**Table of density, lattice parameter a and formation energy for crystals of space group P-6m2 that contain sulfur**

Below are 8 crystals of space group P-6m2 that contain sulfur with their density, lattice parameter a and formation energy. The values come from calculations with r2SCAN+D3(BJ), run in the unnamed plane-wave code. The calculations do not give the mean atomic mass. The formula does.

| crystal | density (g/cm³) | a (Å) | formation energy (eV/atom) | mean atomic mass (u) |
|---|---|---|---|---|
| MoSn3S8 | 4.591 | 3.47 | -0.40 | 59.05 |
| GaTlSeS | 6.114 | 3.86 | -0.46 | 96.28 |
| WSeS | 8.504 | 3.23 | -0.80 | 98.29 |
| TiReS4 | 5.470 | 3.28 | -0.95 | 60.39 |
| W3MoS8 | 6.969 | 3.17 | -1.02 | 75.33 |
| WMoS4 | 6.298 | 3.17 | -1.03 | 68.01 |
| TaMoS4 | 6.004 | 3.25 | -1.16 | 67.52 |
| TaNbS4 | 5.791 | 3.33 | -1.28 | 67.02 |

The lattice parameter a of WSeS is 3.23 Å, that of TaMoS4 is 3.25 Å. These are almost equal. The density, however, is 8.504 g/cm³ for WSeS and 6.004 g/cm³ for TaMoS4. Crystals with a larger lattice parameter a mostly have a lower density. The tendency does not hold for GaTlSeS and TiReS4. The lattice parameter a of GaTlSeS is larger (3.86 Å, against 3.28 Å for TiReS4). Its density is higher (6.114 g/cm³, against 5.470 g/cm³). Among the crystals, 3 contain tungsten. On average, their lattice parameter a is 3.19 Å. The remaining crystals average 3.44 Å.